I ran r2SCAN calculations in VASP 6.6.1 for 13 crystals of space group Pm-3m, and the table collects their volume per atom, Young's modulus and bulk modulus.

| crystal | volume per atom (Å³) | Young's modulus (GPa) | bulk modulus (GPa) |
|---|---|---|---|
| Zr3HfN4 | 11.9 | 407.8 | 271 |
| Hf4C3N | 12.2 | 497.3 | 265 |
| Zr3TaC4 | 12.5 | 461.7 | 257 |
| AlIn3N4 | 11.8 | 300.9 | 201 |
| YIn3N4 | 13.2 | 269.7 | 175 |
| Ti3SnC | 15.2 | 58.7 | 158 |
| Sc3AlO | 16.8 | 170.4 | 109 |
| Y3ScP4 | 22.0 | 157.1 | 92 |
| Hg3PbTe4 | 30.0 | 44.0 | 48 |
| HgPb3Te4 | 33.4 | 53.5 | 42 |
| K3SF | 25.3 | 41.2 | 28 |
| K4ICl3 | 35.1 | 22.6 | 16 |
| K4I3Cl | 41.8 | 18.2 | 13 |

Volume per atom ranges from 11.8 Å³ for AlIn3N4 up to 41.8 Å³ for K4I3Cl. Crystals with a higher bulk modulus mostly have a smaller volume per atom, though not in every case. One case against the trend: for Hf4C3N the bulk modulus is 265 GPa and the volume per atom is 12.2 Å³, for AlIn3N4 the bulk modulus is 201 GPa and the volume per atom is 11.8 Å³. The higher bulk modulus here comes with the larger volume per atom. Of the entries, 3 contain potassium. Their mean volume per atom is 34.1 Å³, while the other crystals come to 17.9 Å³.